Here we look at 14 crystals of space group P2_1/m. Their bulk modulus and maximum zone-centre phonon frequency without LO shift were calculated with PET-OMat-S, using UPET 0.3.1, and are collected in the table. No calculation is needed for the mean atomic mass, which is determined by the formula alone.

| crystal | mean atomic mass (u) | bulk modulus (GPa) | max. phonon at Γ, no LO shift (cm⁻¹) |
|---|---|---|---|
| NiPt3Si4 | 95 | 170.7 | 411.4 |
| PdRuSi2 | 66 | 168.9 | 408.6 |
| TiVCo2Si2 | 45 | 187.8 | 440.5 |
| ZrHfTaN3 | 82 | 267.1 | 537.4 |
| Co3NiSi2 | 49 | 210.9 | 408.5 |
| HfTiB2 | 62 | 185.1 | 709.2 |
| Ni2SiGe | 55 | 145.8 | 373.7 |
| Ni3Si2Ge | 51 | 156.8 | 380.8 |
| Pt2SiGe | 123 | 154.0 | 375.1 |
| HfNbSiGe | 93 | 148.2 | 432.4 |
| Pd2SiGe | 78 | 132.6 | 333.3 |
| PdPtSi2 | 89 | 157.1 | 386.3 |
| HfNiSiGe | 84 | 127.8 | 343.7 |
| HfTiCo2Si2 | 67 | 174.5 | 418.3 |

If we order the crystals by bulk modulus, the maximum zone-centre phonon frequency without LO shift mostly increases along the list as well. A case that runs against it is Co3NiSi2, whose bulk modulus of 210.9 GPa exceeds the 148.2 GPa of HfNbSiGe, while its maximum zone-centre phonon frequency without LO shift of 408.5 cm⁻¹ is lower than the value for HfNbSiGe, 432.4 cm⁻¹. Look at TiVCo2Si2 (bulk modulus 187.8 GPa, maximum zone-centre phonon frequency without LO shift 440.5 cm⁻¹) and HfTiB2 (bulk modulus 185.1 GPa, maximum zone-centre phonon frequency without LO shift 709.2 cm⁻¹): close in the one, clearly apart in the other. In this set, no crystal has a bulk modulus above that of ZrHfTaN3 (267.1 GPa), and none has one below that of HfNiSiGe (127.8 GPa). A mean bulk modulus of 144.2 GPa is found for the 6 crystals that contain germanium, and one of 190.3 GPa for the rest.

Whether all of these crystals can be made is not something such calculations reveal. Some have only been studied on paper.